The band gaps shown here for 11 crystals of space group P3m1 that contain sulfur were not measured but calculated, with r2SCAN as implemented in GPAW 26.7.0. The crystal structures had been relaxed beforehand with r2SCAN+D3(BJ). The mean atomic mass required no calculation of the crystal and was obtained from the formula alone.

<table>
<tr><th>crystal</th><th>mean atomic mass (u)</th><th>band gap (eV)</th></tr>
<tr><td>Bi3Sb3Se4S2</td><td>114.35</td><td>0.000</td></tr>
<tr><td>HfTiTeSe2S</td><td>90.66</td><td>0.000</td></tr>
<tr><td>ReSnSe2S2</td><td>87.83</td><td>0.000</td></tr>
<tr><td>Mo2TeSeS2</td><td>77.10</td><td>0.400</td></tr>
<tr><td>GeSnSe3S</td><td>76.72</td><td>0.336</td></tr>
<tr><td>SnPbS4</td><td>75.69</td><td>0.808</td></tr>
<tr><td>NbW2MoS8</td><td>67.75</td><td>0.000</td></tr>
<tr><td>NbMoSeS3</td><td>60.67</td><td>0.000</td></tr>
<tr><td>ZrSnS4</td><td>56.36</td><td>1.347</td></tr>
<tr><td>GeSnS4</td><td>53.26</td><td>0.898</td></tr>
<tr><td>Al2SeS</td><td>41.25</td><td>1.569</td></tr>
</table>

- In most cases, a higher mean atomic mass was accompanied by a smaller band gap.
- This did not hold for Mo2TeSeS2 and NbMoSeS3. The mean atomic mass of Mo2TeSeS2, 77.10 u, exceeded that of NbMoSeS3, 60.67 u, but the band gap of Mo2TeSeS2 was larger, at 0.400 eV against 0.000 eV.
- Another exception involved GeSnSe3S and NbW2MoS8. Although GeSnSe3S had the higher mean atomic mass, at 76.72 u against 67.75 u for NbW2MoS8, its band gap of 0.336 eV was larger than the 0.000 eV found for NbW2MoS8.